**Heat capacity at 300 K, bulk modulus and Fermi velocity: crystals of space group P4/mmm that contain copper**

Here are 6 crystals of space group P4/mmm that contain copper. The heat capacity at 300 K, bulk modulus and Fermi velocity in each row come from PBEsol calculations run in VASP.

| crystal | isobaric heat capacity at 300 K (J/(K·mol of atoms)) | bulk modulus (GPa) | mean Fermi velocity (×10⁵ m/s) |
|---|---|---|---|
| AlCuIr2 | 23.79 | 258 | 3.1 |
| TaCu2Ir | 25.11 | 226 | 3.6 |
| Ti2CuRu | 24.21 | 181 | 2.7 |
| AlCoCu2 | 23.49 | 176 | 3.6 |
| NiCu2Ag | 24.61 | 164 | 4.8 |
| SrCuO2 | 22.26 | 123 | 6.7 |

Crystals with a higher Fermi velocity mostly have a lower bulk modulus. Compare AlCuIr2 and Ti2CuRu. The Fermi velocity of AlCuIr2 is higher, 3.1 ×10⁵ m/s against 2.7 ×10⁵ m/s, but its bulk modulus is higher: 258 GPa against 181 GPa.